# Point defects in crystals that contain molybdenum: calculated change in volume per atom and distance to the site's neighbours

In the following table you will find 9 point defects in crystals that contain molybdenum together with their change in volume per atom and distance to the site's neighbours. All of these numbers were calculated with PET-OMAD-S+D3(BJ) in UPET 0.3.1.

```
crystal      crystal structure                                            defect  change in volume (%)  mean distance to neighbours (Å)
WMoTe2Se2                P-6m2                        Bi-doped, cell of 24 atoms                  1.94                           2.7950
MoSeS                   P6_3mc   25% I, +1.5% biaxial strain in the (0001) plane                  1.73                           2.7683
W2Mo2Te5Se3                 Cm                                            10% Sb                 -0.49                           2.7445
MoSiSn                  P3_212                                          16.7% Al                 -2.16                           2.7086
WMo3S8                    Pmm2                        As-doped, cell of 24 atoms                  0.60                           2.5422
WMoS4                    P-6m2  25% Sc, −0.5% biaxial strain in the (0001) plane                 -0.18                           2.4446
WMoSe4                   P-6m2                         S-doped, cell of 24 atoms                 -0.70                           2.3946
WMo2Se6                     Cm                         S-doped, cell of 27 atoms                 -0.65                           2.3917
WMoSe2S2                 P-6m2                         N-doped, cell of 24 atoms                 -1.55                           2.0391
```

Of all the crystals here, Bi-doped WMoTe2Se2 has the largest distance to the site's neighbours (2.7950 Å), while N-doped WMoSe2S2 has the smallest (2.0391 Å). A larger distance to the site's neighbours usually goes with a larger change in volume per atom here. MoSiSn with 16.7% Al and S-doped WMo2Se6 go against this: with 2.7086 Å against 2.3917 Å, MoSiSn with 16.7% Al has the larger distance to the site's neighbours, while its change in volume per atom (-2.16 %) is smaller than that of S-doped WMo2Se6 (-0.65 %). In distance to the site's neighbours, MoSeS with 25% I and W2Mo2Te5Se3 with 10% Sb are nearly twins (2.7683 Å and 2.7445 Å). In change in volume per atom they are not, with 1.73 % for MoSeS with 25% I and -0.49 % for W2Mo2Te5Se3 with 10% Sb.